Let's look at 10 films with (11-20) faces. We use UPET with PET-OMAD-S+D3(BJ) to calculate their mean nearest-neighbour distance and surface energy, and the table sums them up.

| crystal | crystal structure | film | mean nearest-neighbour distance (Å) | surface energy (J/m²) |
|---|---|---|---|---|
| ZnTe(11-20) | wurtzite | 6.4 Å | 2.569 | 0.6 |
| Ga2InAs2P(11-20) | P3m1 | 8.1 Å | 2.408 | 0.9 |
| InN(11-20) | wurtzite | 7.2 Å | 2.094 | 1.8 |
| Ga5AsP4(11-20) | R3m | 3.9 Å | 2.300 | 0.9 |
| Al2AsP(11-20) | R3m | 5.9 Å | 2.357 | 1.2 |
| AlGaInN3(11-20) | P3m1 | 6.5 Å | 1.890 | 2.0 |
| CuScO2(11-20) | R-3m | 6.4 Å | 1.850 | 1.4 |
| Al2SbP(11-20) | R3m | 18.5 Å | 2.416 | 0.9 |
| Hg5Te2Se2S(11-20) | R3m | 6.6 Å | 2.614 | 0.4 |
| MgZnHgS3(11-20) | P3m1 | 6.0 Å | 2.342 | 0.7 |

If we scan the mean nearest-neighbour distance column, Hg5Te2Se2S(11-20) comes out on top and CuScO2(11-20) ends up at the bottom. When the mean nearest-neighbour distance goes up, the surface energy mostly goes down. One exception shows up with Ga2InAs2P(11-20) and MgZnHgS3(11-20): Ga2InAs2P(11-20) has the larger mean nearest-neighbour distance (2.408 Å against 2.342 Å), and still its surface energy is higher, 0.9 J/m² against 0.7 J/m². The same thing happens with Al2AsP(11-20) and Ga5AsP4(11-20). Going from Ga5AsP4(11-20) to Al2AsP(11-20), the mean nearest-neighbour distance rises from 2.300 Å to 2.357 Å, and still the surface energy of Al2AsP(11-20), at 1.2 J/m², is higher than the 0.9 J/m² of Ga5AsP4(11-20).